Below are bulk modulus and Debye temperature of 13 crystals that contain silicon. All values were calculated in MACE 0.3.16 with MACE-MPA-0.

```
crystal,bulk modulus (GPa),elastic Debye temperature (K)
SiGeS3O (P1),25,292.23
RbGaSiO4 (P6_3),61,406.61
Si10GePb (Cm),74,386.23
Ca2SiO4 (P2_1/c),86,524.19
Si5GeSnC3 (Cm),115,444.17
Cd4SiSnO8 (F-43m),124,329.87
Ta2Si3C5 (R3m),160,410.17
TiTa2NbSi8 (Pmm2),166,513.51
Al2SiSnO6 (R3),173,549.40
NbPt4MoSi6 (Pm),184,383.84
Pt6SiGe2 (P-6),190,157.72
SnSiO4 (P2_12_12),229,692.91
Ir8Si7Ge (R3),277,385.12
```

The bulk modulus ranges from 25 GPa for SiGeS3O to 277 GPa for Ir8Si7Ge. Here the Debye temperature says little about the bulk modulus. With Debye temperature values of 386.23 K and 383.84 K, Si10GePb and NbPt4MoSi6 are close, yet their bulk modulus differs clearly: 74 GPa against 184 GPa. Whether all of these crystals can be made does not follow from the calculations. Some are known only on paper.